This report covers 9 point defects in crystals that contain gallium. For each of them I calculated the maximum gap near the Fermi level and maximum atomic spin moment with HSE06 in the unnamed code, and the table gives the values.

| crystal | crystal structure | defect | max. gap near the Fermi level (eV) | max. spin moment of an atom (μB) |
|---|---|---|---|---|
| Ga2O3 | C2/m | Fe-doped, cell of 40 atoms | 4.10 | 4.165 |
| GaN | zinc blende | Ni-doped, cell of 32 atoms | 2.35 | 1.892 |
| NbGaO4 | C2/m | 25% Zn | 3.47 | 0.738 |
| GaCuSe2 | I-42d | 10% Pt | 0.99 | 0.511 |
| Ga2Te3 | I4_1md | As-doped, cell of 30 atoms | 0.81 | 0.455 |
| YGaO3 | Pnma | P-doped, cell of 40 atoms | 2.04 | 0.419 |
| Ga2Se3 | I4_1md | Se-on-Ga antisite, cell of 40 atoms | 1.29 | 0.364 |
| LaGaS2O | Pbcm | P-doped, cell of 40 atoms | 1.79 | 0.344 |
| AgGaS2 | I-42d | Pb-doped, cell of 64 atoms | 0.69 | 0.144 |

As far as I can see, the maximum gap near the Fermi level tends to follow the maximum atomic spin moment: where the maximum atomic spin moment is larger, the maximum gap near the Fermi level is usually larger too. I note an exception in As-doped Ga2Te3 compared with P-doped LaGaS2O: its maximum atomic spin moment is larger (0.455 μB versus 0.344 μB), while its maximum gap near the Fermi level is smaller (0.81 eV versus 1.79 eV). I split the table: the mean maximum gap near the Fermi level is 2.85 eV for the 4 crystals that contain oxygen and 1.23 eV for the remaining ones.